Screening of sheets that contain tellurium: mean nearest-neighbour distance and effective hole mass

Calculations with PBE in VASP 6.6.1 provided the mean nearest-neighbour distance and effective hole mass of 9 sheets that contain tellurium, which are presented in the following table.

| crystal | mean nearest-neighbour distance (Å) | hole mass (mₑ) |
|---|---|---|
| W2Mo2Te4Se3S | 2.5664 | 6.727 |
| GaIn3Te4 | 2.7673 | 2.840 |
| ScSb3Te4Se2 | 2.8420 | 0.860 |
| MoTeSe | 2.6058 | 0.820 |
| WMoTeSe3 | 2.5770 | 0.573 |
| Sc4Te3Se3 | 2.7308 | 0.225 |
| Sb4Te3Se3 | 2.9118 | 0.205 |
| Sc2Te2Se | 2.8449 | 0.191 |
| Ga4Te3Se3 | 2.5457 | 0.184 |

- The data do not indicate a systematic dependence of the effective hole mass on the mean nearest-neighbour distance.
- With an effective hole mass of 6.727 mₑ, W2Mo2Te4Se3S stands at the top of the set. Ga4Te3Se3 stands at the bottom, with 0.184 mₑ.
- With mean nearest-neighbour distance values of 2.5664 Å and 2.5770 Å, W2Mo2Te4Se3S and WMoTeSe3 are almost indistinguishable in this respect, whereas their effective hole mass values, 6.727 mₑ and 0.573 mₑ, are clearly distinct.
- Averaged over the 3 crystals that contain molybdenum, the effective hole mass is 2.707 mₑ. The remaining crystals average 0.751 mₑ.